**Crystals of space group P4/mmm: volume per atom, elastic constant C44 and elastic constant C11**

The table covers 9 crystals of space group P4/mmm. For each one it lists the volume per atom, elastic constant C44 and elastic constant C11, as calculated in MACE 0.3.16 with MACE-MPA-0.

| crystal | volume per atom (Å³) | C44 (GPa) | C11 (GPa) |
|---|---|---|---|
| RbLaHf2O6 | 14.168 | 83.5 | 304.15 |
| MgZn3O4 | 10.073 | 95.0 | 289.80 |
| TiFePd6 | 15.042 | 100.8 | 251.55 |
| FeAg | 15.054 | 69.2 | 247.44 |
| Ba2MnCrO6 | 13.064 | 79.9 | 208.90 |
| Sc2PtIr | 17.319 | 71.6 | 192.36 |
| MnCd2Cu | 17.187 | 58.2 | 105.73 |
| GaInSb2 | 26.476 | 8.7 | 73.38 |
| LiInSe | 26.349 | 0.7 | 36.45 |

If we sort the table by volume per atom, GaInSb2 comes out on top with 26.476 Å³ and MgZn3O4 at the bottom with 10.073 Å³. Compare elastic constant C11 and volume per atom and you find that the higher the elastic constant C11, the smaller the volume per atom, in most but not all cases. A counterexample is TiFePd6, which has a higher elastic constant C11 than Ba2MnCrO6 (251.55 GPa against 208.90 GPa) and still a volume per atom that is larger (15.042 Å³ against 13.064 Å³).